A table of maximum gap near the Fermi level and defect formation energy for caesium vacancies

The table below lists the maximum gap near the Fermi level and defect formation energy of 8 caesium vacancies, all calculated with PBEsol in VASP.

```
crystal    crystal structure                                                                 defect  max. gap near the Fermi level (eV)  defect formation energy (eV)
Cs2HfF6                P-3m1                                           Cs vacancy, cell of 26 atoms                                7.51                          7.15
CsCaF3      cubic perovskite                                           Cs vacancy, cell of 34 atoms                                7.09                          6.49
CsPH2O4               P2_1/m                                           Cs vacancy, cell of 31 atoms                                5.44                          5.49
Cs2MnF6                Fm-3m                                           Cs vacancy, cell of 35 atoms                                2.25                          6.00
Cs6CuAuO2              P-6m2                             Cs vacancy (site 2 of 2), cell of 29 atoms                                1.53                          2.27
CsGaTe2                 C2/c                            Cs vacancy (10-fold site), cell of 31 atoms                                1.42                          2.92
Cs2NiO2               I4/mmm                                           Cs vacancy, cell of 24 atoms                                0.94                          3.06
CsHgF3                P4/mmm  Cs vacancy, −1.2% biaxial strain in the (001) plane, cell of 29 atoms                                0.63                          4.98
```

The Cs vacancy in Cs2HfF6 stands out with the largest maximum gap near the Fermi level, 7.51 eV, whereas the smallest value, 0.63 eV, is found for the Cs vacancy in CsHgF3. As a rule, though not in every case, the crystals with a larger maximum gap near the Fermi level are also those with a higher defect formation energy. The Cs vacancy in Cs6CuAuO2 and the Cs vacancy in CsHgF3 run against this tendency. Although the maximum gap near the Fermi level of the Cs vacancy in Cs6CuAuO2 is larger, 1.53 eV as against 0.63 eV, its defect formation energy (2.27 eV) is lower than that of the Cs vacancy in CsHgF3 (4.98 eV).

All defects are taken as neutral, with energies referred to atoms exchanged with the pure elements.